Films that contain cadmium compared by minimum direct gap and surface energy

For 14 films that contain cadmium, the minimum direct gap and surface energy were calculated with the unnamed code at the PBEsol level and are given in the table.

```
crystal,crystal structure,film,minimum direct gap (eV),surface energy (J/m²)
CdSiN2(010),Pna2_1,16.7 Å,1.833,1.878
HfCdO3(11-20),R3c,8.3 Å,2.201,1.287
Cd2SiSnP4(100),I-4,8.6 Å,0.957,0.840
CdO(10-10),wurtzite,12.6 Å,0.243,0.801
ZnCdO2(11-20),P3m1,16.8 Å,0.415,0.703
Ba2CdAs2(100),Cmc2_1,4.6 Å,1.040,0.607
CdGeAs2(110),I-42d,12.6 Å,0.688,0.573
Zn4CdTeSe4(010),Imm2,6.2 Å,1.114,0.399
CdTe(10-10),P3_121,9.1 Å,0.626,0.398
Cd2SeS(110),I-42d,8.4 Å,1.508,0.374
Be4CdSe2S3(11-20),R3m,3.6 Å,3.209,0.354
CdPb3Te4(11-20),R-3m,9.0 Å,0.920,0.276
ZnCd4Te4Se(100),I-4m2,4.5 Å,1.774,0.246
Cd4As2S(11-20),P3m1,8.9 Å,0.890,0.220
```

The surface energy is highest for CdSiN2(010) (1.878 J/m²) and lowest for Cd4As2S(11-20) (0.220 J/m²). Comparing the surface energy with the minimum direct gap for these crystals gives no clear relation. Separating the 4 crystals that contain tellurium from the others gives mean surface energies of 0.330 J/m² and 0.764 J/m², respectively.